# Calculated degree of spin polarisation near the Fermi level, maximum atomic spin moment and density of states near the Fermi level for crystals that contain antimony

For this report, 11 crystals that contain antimony were studied. Their degree of spin polarisation near the Fermi level, maximum atomic spin moment and density of states near the Fermi level, as calculated with r2SCAN in the unnamed plane-wave code, are shown in the table. The crystal structures used here had been relaxed beforehand with a different method, PBEsol. The mean atomic mass in the table is not a result of the calculations. It follows directly from the formula of each crystal. Calculations of this kind say nothing about whether all of these crystals can be made, and a few of them are known only on paper.

| crystal | degree of spin polarisation (%) | mean atomic mass (u) | max. spin moment of an atom (μB) | DOS within 0.2 eV of the Fermi level (states/eV per atom) |
|---|---|---|---|---|
| Mn3Ni2PtSb3 (P3m1) | 55.7 | 94 | 3.9 | 0.27 |
| KCrSbO3 (Imm2) | 36.2 | 43 | 2.4 | 0.26 |
| VSn2SbO6 (Pmm2) | 73.9 | 51 | 0.7 | 0.21 |
| Mn3Au2PtSb3 (P3m1) | 91.3 | 124 | 4.3 | 0.15 |
| Mn3Co2PtSb3 (P3m1) | 57.8 | 94 | 3.7 | 0.46 |
| Y2Mn2AlSb (Amm2) | 28.9 | 73 | 3.6 | 0.51 |
| VSbO4 (Cmmm) | 65.4 | 39 | 1.5 | 0.12 |
| Fe3Ag3Sb2 (P4mm) | 37.4 | 92 | 2.8 | 0.44 |
| In2Co3Pd3Sb2 (Pmm2) | 23.1 | 97 | 1.7 | 0.55 |
| VSbO4 (I-4m2) | 85.0 | 39 | 1.5 | 0.18 |
| Mn3PtRu2Sb3 (P3m1) | 12.4 | 103 | 3.9 | 0.61 |

Crystals with a higher density of states near the Fermi level mostly have a lower degree of spin polarisation near the Fermi level, although this is a tendency and not a strict rule. An exception is Mn3Co2PtSb3: its density of states near the Fermi level is higher than that of KCrSbO3 (0.46 states/eV per atom against 0.26 states/eV per atom), yet its degree of spin polarisation near the Fermi level is higher (57.8 % against 36.2 %). A mean degree of spin polarisation near the Fermi level of 74.8 % is found for the 3 crystals that contain vanadium, while the other crystals have a mean of 42.9 %.